This table holds the bulk modulus, maximum zone-centre phonon frequency without LO shift, density and shear modulus that I calculated for 12 crystals that contain germanium. The calculations were done with SevenNet-0 in SevenNet.

```
crystal           bulk modulus (GPa)  max. phonon at Γ, no LO shift (cm⁻¹)  density (g/cm³)  shear modulus (GPa)
WSiGe (I4mm)                  182.68                                274.73             10.9                 55.0
Ni2SiGe (P2_1)                158.48                                347.19              7.5                 21.9
ZrVGe4 (F222)                 118.36                                232.29              7.2                 40.6
SiGeSn2O8 (Cmmm)              216.82                                792.81              6.0                108.7
ZrHfGe2O8 (C222)              166.26                                837.85              5.9                 51.0
Sc2GeTe4 (I-4m2)               39.28                                174.75              5.4                 20.2
MgGeN2 (R-3m)                 187.05                                656.63              5.3                 94.1
Ge6TeSe5 (Cm)                  28.47                                178.74              5.2                 11.2
SrGe2O5 (P-1)                 110.49                                785.00              5.2                 43.6
Si5Ge3SnC3 (Cm)                98.62                                725.71              4.5                 36.4
Li8GePbO8 (Amm2)               67.00                                660.12              4.0                 35.1
Si7Ge4C (Cm)                   75.74                                595.50              3.6                 31.8
```

The bulk modulus and the shear modulus tend to rise together: a higher bulk modulus usually comes with a higher shear modulus. Ni2SiGe and Si5Ge3SnC3 are an exception. Ni2SiGe has the higher bulk modulus (158.48 GPa against 98.62 GPa). Yet its shear modulus is lower, at 21.9 GPa against 36.4 GPa. I find the highest bulk modulus for SiGeSn2O8 (216.82 GPa) and the lowest for Ge6TeSe5 (28.47 GPa).